Calculated mean nearest-neighbour distance and density of crystals of three elements

The values below are mean nearest-neighbour distance and density of 7 crystals of three elements, computed with PET-MAD-S 1.6 as implemented in UPET 0.3.1. Values of mean atomic mass follow from each formula and are not outputs of the calculations.

| crystal | structure | mean nearest-neighbour distance (Å) | mean atomic mass (u) | density (g/cm³) |
|---|---|---|---|---|
| TlAuO2 | R-3m | 2.374 | 108 | 12.337 |
| Sn2TeS | Pm | 2.712 | 99 | 5.481 |
| Ta2NbCo9 | P-3m1 | 2.545 | 82 | 11.670 |
| SrTa3C6 | R3m | 1.720 | 70 | 9.393 |
| Ni4SiGe | Pmn2_1 | 2.335 | 56 | 8.377 |
| Ga4PN3 | P-43m | 2.034 | 44 | 5.460 |
| TaSi3C4 | P3m1 | 1.917 | 39 | 5.759 |

The mean nearest-neighbour distance ranges from 1.720 Å for SrTa3C6 to 2.712 Å for Sn2TeS. Most crystals with a larger mean nearest-neighbour distance also show a higher mean atomic mass, although the pattern is not strict. The tendency does not hold for Ga4PN3 and SrTa3C6. With 2.034 Å against 1.720 Å, Ga4PN3 leads in mean nearest-neighbour distance, while its mean atomic mass of 44 u is lower than the 70 u of SrTa3C6. With 2.374 Å and 2.335 Å, the mean nearest-neighbour distance of TlAuO2 and Ni4SiGe is almost equal. Their mean atomic mass differs clearly, 108 u for TlAuO2 and 56 u for Ni4SiGe.